For 17 crystals with the rock-salt structure, the table gives the Debye temperature, elastic constant C44, lattice parameter a and Young's modulus that CHGNet 0.3.0 calculations in the chgnet package yield.

```
crystal  elastic Debye temperature (K)  C44 (GPa)   a (Å)  Young's modulus (GPa)
AlN                             940.38      210.3  4.0650                    337
TiC                             706.88       89.5  4.3335                    274
ScN                             586.51       79.2  4.5228                    178
ZnO                             387.01       61.2  4.3308                    114
TiN                             585.50       58.5  4.2476                    201
ThN                             283.18       53.5  5.1716                    154
TaC                             296.97       49.4  4.4847                    156
ZrN                             379.44       45.3  4.6147                    134
HfN                             269.78       38.2  4.5324                    127
NaH                             393.31       10.5  4.8260                     31
LaBi                            105.89        4.2  6.6274                     24
GeTe                             99.82        3.8  6.0122                     14
PbSe                             79.54        3.6  6.2176                     12
TaN                             126.74        3.1  4.4269                     30
GeSe                            192.40        3.1  5.6661                     40
LaSb                             91.42        2.0  6.5294                     14
SnSe                             76.50        1.8  6.0614                      8
```

The lattice parameter a ranges from 4.0650 Å for AlN to 6.6274 Å for LaBi. When we move to crystals whose Debye temperature is higher, the lattice parameter a mostly becomes smaller. The tendency does not hold for NaH and TaN. Although NaH has a higher Debye temperature (393.31 K against 126.74 K), its lattice parameter a is larger than that of TaN (4.8260 Å against 4.4269 Å).